For this part of the work we calculated the minimum direct gaps of 13 crystals that contain zirconium, using r2SCAN+rVV10 as implemented in VASP, and the results are collected in the table below. Before these calculations, the crystal structures had been relaxed with PBE+D3(BJ). No calculation stands behind the mean atomic mass, which we obtained from the formula of each crystal.

| crystal | minimum direct gap (eV) | mean atomic mass (u) |
|---|---|---|
| ZrI4 (P2/c) | 2.066 | 119.76 |
| ZrI4 (C2/c) | 1.997 | 119.76 |
| ZrHf2Se6 (P-3m1) | 1.268 | 102.45 |
| Zr2HfSe6 (P-31m) | 1.348 | 92.75 |
| ZrHf2Se4S2 (Cm) | 0.938 | 92.02 |
| ZrSe2 (CdI2 type) | 1.210 | 83.06 |
| ZrSeS (R3m) | 1.227 | 67.42 |
| ZrHfSeS5 (Pm) | 1.166 | 63.62 |
| ZrSn3SeS7 (P3m1) | 1.568 | 62.56 |
| Zr2SeS3 (Cm) | 0.564 | 59.60 |
| ZrS2 (P6_3mc) | 1.740 | 51.78 |
| ZrS2 (CdI2 type) | 1.700 | 51.78 |
| ZrCl4 (P2/c) | 3.999 | 46.60 |

Within this set, the minimum direct gap does not follow the mean atomic mass in any recognisable way. Among these crystals, ZrCl4 has the largest minimum direct gap, at 3.999 eV, while Zr2SeS3 has the smallest, at 0.564 eV. Taking the mean minimum direct gap separately, we obtain 1.161 eV for the 8 crystals that contain selenium and 2.300 eV for all others.